We calculated the mean nearest-neighbour distance and density of 10 crystals of space group Cm that contain platinum with PBEsol, using GPAW 26.7.0. The values are collected below. Unlike the other columns, the mean atomic mass needs no calculation and follows from the formula.

```
crystal      mean nearest-neighbour distance (Å)  density (g/cm³)  mean atomic mass (u)
Al6Pt6W                                     2.52           12.166                 116.6
La2Al6AuPt                                  2.63            6.796                  83.2
Hf2Pt2SeS7                                  2.43            7.062                  87.5
Pt3TeSe4S                                   2.49            9.682                 117.9
Pt2SiGe3                                    2.38            9.039                 106.0
Al5CuPt                                     2.60            6.156                  56.2
Pt4TeSe7                                    2.53            9.914                 121.7
Pt2Se3S                                     2.46            9.497                 109.9
CoNi4Pt3Si8                                 2.31            8.811                  69.0
Pd6Pt2SiGe7                                 2.47           10.309                  97.8
```

Crystals with a higher mean atomic mass mostly have a higher density as well. Compare Pt3TeSe4S and Pd6Pt2SiGe7: the mean atomic mass of Pt3TeSe4S is higher (117.9 u against 97.8 u), while its density of 9.682 g/cm³ is lower than the 10.309 g/cm³ of Pd6Pt2SiGe7. Density equals mean atomic mass divided by volume per atom. The atoms of Pt3TeSe4S are heavier than those of Pd6Pt2SiGe7, but they also occupy more space, 20.215 Å³ against 15.757 Å³, which makes Pt3TeSe4S the less dense of the two.